## The electron affinity, ionisation energy and minimum direct gap of films with (110) faces

The table lists the electron affinity, ionisation energy and minimum direct gap of 12 films with (110) faces, calculated with r2SCAN in VASP 6.6.1. Before the calculations, each crystal structure was relaxed with PBEsol.

```
crystal        crystal structure              film  electron affinity (eV)  ionisation energy (eV)  minimum direct gap (eV)
CaTe(110)              rock salt            20.0 Å                   2.841                     4.5                      1.7
SiGe(110)            zinc blende  11.8 Å, H-capped                   3.398                     4.6                      1.2
BaAlAgH6(110)              F-43m            10.8 Å                   3.614                     4.6                      1.1
Si(110)                     Ia-3   7.0 Å, H-capped                   3.579                     4.8                      1.2
ZrGeTe4(110)              Cmc2_1             7.7 Å                   4.180                     4.9                      0.7
NaPN2(110)                 I-42d            10.5 Å                   2.066                     5.4                      3.7
CdGeP2(110)                I-42d            10.1 Å                   4.487                     5.6                      1.3
AlAs(110)            zinc blende             6.0 Å                   5.081                     5.6                      0.8
GaP(110)             zinc blende             5.8 Å                   5.015                     5.6                      1.1
AgGaS2(110)                I-42d             4.0 Å                   3.585                     6.5                      3.1
ZrO2(110)               I4_1/amd             8.5 Å                   2.450                     6.6                      4.2
NaLiCl2(110)              P4/mmm            13.4 Å                   0.811                     7.0                      6.2
```

- The largest minimum direct gap belongs to NaLiCl2(110) (6.2 eV), the smallest to ZrGeTe4(110) (0.7 eV).
- A larger minimum direct gap mostly goes with a smaller electron affinity.
- The trend does not hold for CdGeP2(110) and BaAlAgH6(110). Although the minimum direct gap of CdGeP2(110) is larger (1.3 eV versus 1.1 eV), its electron affinity, 4.487 eV, is larger than that of BaAlAgH6(110), 3.614 eV.
- A mean minimum direct gap of 1.1 eV is found for the 3 crystals that contain germanium, against 2.6 eV for all others.